# Table of minimum optical phonon frequency, Young's modulus and elastic constant C11 for crystals that contain gallium

We calculated the minimum optical phonon frequency, Young's modulus and elastic constant C11 of 7 crystals that contain gallium with PBE+D3(BJ), using VASP 6.6.1. The table collects the results.

| crystal | structure | min. optical phonon at Γ (cm⁻¹) | Young's modulus (GPa) | C11 (GPa) |
|---|---|---|---|---|
| GaIn3Te4 | P3m1 | 20 | 36.2 | 54 |
| GaTlSeS | P3m1 | 18 | 41.4 | 69 |
| Ga2TeSe | P6_3mc | 17 | 42.7 | 78 |
| GaTe | P6_3/mmc | 18 | 43.2 | 72 |
| GaInSe3 | R3m | 31 | 45.6 | 87 |
| GaSe | P6_3/mmc | 20 | 47.9 | 93 |
| Ga3P3H2 | R3m | 58 | 77.5 | 129 |

Crystals with a higher Young's modulus mostly have a higher elastic constant C11 too. Ga2TeSe and GaTe are one counterexample. The Young's modulus of GaTe (43.2 GPa) is higher than that of Ga2TeSe (42.7 GPa), but the elastic constant C11 of GaTe (72 GPa) is lower than that of Ga2TeSe (78 GPa). Mean Young's modulus: 40.7 GPa for the 3 crystals that contain tellurium, 53.1 GPa for all others. The Young's modulus ranges from 36.2 GPa for GaIn3Te4 up to 77.5 GPa for Ga3P3H2.